Results for crystals that contain nitrogen: formation energy, mean nearest-neighbour distance and density

For 15 crystals that contain nitrogen, the formation energy, mean nearest-neighbour distance and density were computed with SIESTA using PBE. The values are collected in the table below. Strictly speaking, the mean atomic mass is not an outcome of the calculations but a consequence of the composition given by the formula.

| crystal | structure | formation energy (eV/atom) | mean atomic mass (u) | mean nearest-neighbour distance (Å) | density (g/cm³) |
|---|---|---|---|---|---|
| ZrTiN2 | P2/m | −1.91 | 42 | 2.20 | 6.32 |
| ScAlN2 | P3m1 | −1.65 | 25 | 1.96 | 3.28 |
| Zr4MoN5 | R-3m | −1.62 | 53 | 2.27 | 7.47 |
| TaVN2 | Imm2 | −1.36 | 65 | 2.15 | 10.87 |
| HfTa2N3 | P-3m1 | −1.33 | 97 | 2.23 | 14.42 |
| LiScN2Cl2 | P2_1/c | −1.26 | 25 | 1.95 | 2.05 |
| Ta2Nb2VN5 | C2/m | −1.14 | 67 | 2.15 | 10.52 |
| VCr2N3 | P-6m2 | −0.91 | 33 | 2.03 | 6.56 |
| Al2Ga4AsN5 | P3m1 | −0.71 | 40 | 1.99 | 4.80 |
| Si3Ge3N8 | P-6 | −0.60 | 30 | 1.79 | 4.17 |
| Mg2NbBiN4 | I-4m2 | −0.48 | 51 | 2.23 | 6.73 |
| NaGeN | P6_3mc | −0.25 | 37 | 2.19 | 4.07 |
| Al4Sb2PN | R3m | −0.19 | 50 | 2.34 | 3.63 |
| Al2Ga2Sb3N | Pm | −0.06 | 72 | 2.33 | 4.75 |
| Sn3N4 | P6_3/m | 0.31 | 59 | 2.07 | 5.57 |

No crystal in the table exceeds Al4Sb2PN in mean nearest-neighbour distance (2.34 Å), and none falls below Si3Ge3N8 (1.79 Å). The table shows a general tendency for the mean nearest-neighbour distance to rise with the mean atomic mass, even if individual crystals depart from it. A comparison of Ta2Nb2VN5 with Al4Sb2PN runs the other way. With 67 u against 50 u, the mean atomic mass of Ta2Nb2VN5 is higher, while its mean nearest-neighbour distance, 2.15 Å against 2.34 Å, is smaller. Another departure concerns Sn3N4, whose mean atomic mass of 59 u is higher than the 42 u of ZrTiN2. Even so, the mean nearest-neighbour distance of Sn3N4 (2.07 Å) is smaller than that of ZrTiN2 (2.20 Å).